Calculated effective electron mass and density of crystals that contain germanium

The table below lists the effective electron mass and density of 19 crystals that contain germanium, all calculated with PBE in VASP 6.6.1.

| crystal | structure | electron mass (mₑ) | density (g/cm³) |
|---|---|---|---|
| Ge5Te3SeS | Cm | 0.192 | 5.49 |
| SiGe2SnS8 | C2 | 0.508 | 2.96 |
| GeSnBi2O7 | Imma | 0.628 | 8.23 |
| SrNbCrGeO6 | F-43m | 0.401 | 5.45 |
| GeC2O6 | C222 | 0.727 | 3.31 |
| Ga2SiGeO7 | Cm | 0.316 | 4.63 |
| MgGeN2 | P2_1/c | 0.246 | 4.08 |
| K2GeO3 | C2/c | 0.524 | 2.75 |
| Ge3SnSe2S2 | Imm2 | 0.183 | 4.82 |
| MgZn4GeO6 | P3m1 | 0.234 | 4.84 |
| SiGe5N8 | Pm | 0.269 | 4.84 |
| GeTe | R3m | 0.265 | 5.91 |
| ScNbGe2O6 | Amm2 | 1.100 | 4.49 |
| Hf2PdPtSiGe | Pmm2 | 0.719 | 11.02 |
| Zr2PdPtSiGe | Pmm2 | 0.801 | 8.35 |
| SiGeO4 | Cmmm | 0.314 | 5.14 |
| Ge2TeS3 | C2 | 0.881 | 3.56 |
| Na4Zn2GeSnO8 | P-1 | 0.295 | 4.94 |
| BaSrCaMgGe2O8 | P3m1 | 0.388 | 4.75 |

The density is highest for Hf2PdPtSiGe, at 11.02 g/cm³, and lowest for K2GeO3, at 2.75 g/cm³. Knowing the effective electron mass of a crystal here tells you little about its density, since the two show no clear connection. With effective electron masses of 0.727 mₑ and 0.719 mₑ, GeC2O6 and Hf2PdPtSiGe are practically alike in this respect, but their densities of 3.31 g/cm³ and 11.02 g/cm³ are clearly apart.